### Calculated layer spacing and band gap of sheets that contain carbon

Values: layer spacing and band gap of 6 sheets that contain carbon, obtained from r2SCAN+rVV10 calculations run in VASP.

| crystal | form | layer spacing (Å) | band gap (eV) |
|---|---|---|---|
| SiC | 2 layers | 3.4615 | 2.35 |
| Sc2CCl2 | 3 layers | 8.8789 | 1.12 |
| CoC2S2N2 | 2 layers | 5.7632 | 0.15 |
| Ti2Te2C | 3 layers | 6.6244 | 0.00 |
| Si4Ge2SnC3 | 2 layers | 15.9429 | 0.00 |
| YCI | 2 layers | 10.5011 | 0.00 |

In most pairs of crystals, the one with the larger layer spacing has the smaller band gap. Sc2CCl2 goes against this: its layer spacing is larger than that of CoC2S2N2 (8.8789 Å against 5.7632 Å), yet its band gap is larger (1.12 eV against 0.15 eV).